### Results for crystals of space group Cmmm: density, net spin moment per atom, degree of spin polarisation near the Fermi level and mean nearest-neighbour distance

This entry gives the calculated density, net spin moment per atom, degree of spin polarisation near the Fermi level and mean nearest-neighbour distance for 8 crystals of space group Cmmm, obtained with PBEsol in VASP.

```
crystal,density (g/cm³),net moment per atom (μB),degree of spin polarisation (%),mean nearest-neighbour distance (Å)
Fe2CoIr,12.69,1.84,12.3,2.42
MnPd5,11.30,0.81,12.7,2.71
Mn3Ni2Pt,10.32,2.15,33.3,2.52
MnAg3,9.72,1.01,41.4,2.83
MnMo,9.48,0.66,39.4,2.55
HfVO4,7.36,0.17,100.0,1.95
NbCrO4,5.44,0.50,83.4,1.97
MnCoF4,4.37,0.33,100.0,2.03
```

A higher density generally goes along with a lower degree of spin polarisation near the Fermi level in this table, although the trend is not strict. Compared with MnMo, MnAg3 has a higher density (9.72 g/cm³ against 9.48 g/cm³) and still a degree of spin polarisation near the Fermi level that is higher (41.4 % against 39.4 %).